I ran PBEsol calculations in VASP for 11 films that contain zinc. The table gives their surface energy and ionisation energy.

| crystal | crystal structure | film | surface energy (J/m²) | ionisation energy (eV) |
|---|---|---|---|---|
| ZnSiO3(11-20) | R3m | 6.3 Å | -0.2 | 6.50 |
| CdZnS2(11-20) | R3m | 3.9 Å | 0.3 | 6.06 |
| ZnBeCdSe3(11-20) | P3m1 | 5.9 Å | 0.3 | 5.81 |
| ZnSe(10-10) | wurtzite | 10.3 Å | 0.4 | 5.66 |
| Zn4CdTe2Se3(11-20) | R3m | 4.2 Å | 0.2 | 5.64 |
| MgZn2Cd2Te5(010) | Imm2 | 6.7 Å | 0.3 | 5.17 |
| MgZnHg3Te5(100) | Imm2 | 9.1 Å | 0.2 | 5.11 |
| ZnNiAs2Te2(100) | Pmn2_1 | 4.3 Å | 0.4 | 4.93 |
| Mg2ZnO3(11-20) | P-3m1 | 9.0 Å | 2.0 | 4.80 |
| ZnSnSbAs(11-20) | R3m | 8.5 Å | 0.5 | 4.67 |
| Ca2ZnN2(100) | I4/mmm | 3.6 Å | 0.9 | 1.93 |

For ionisation energy, ZnSiO3(11-20) is at the top with 6.50 eV. Ca2ZnN2(100) is at the bottom with 1.93 eV. Crystals with a higher surface energy mostly have a lower ionisation energy. It is a tendency, not a strict rule. Compare ZnSe(10-10) with MgZnHg3Te5(100). ZnSe(10-10) has the higher surface energy of the two, 0.4 J/m² against 0.2 J/m². Its ionisation energy is still higher, 5.66 eV against 5.11 eV.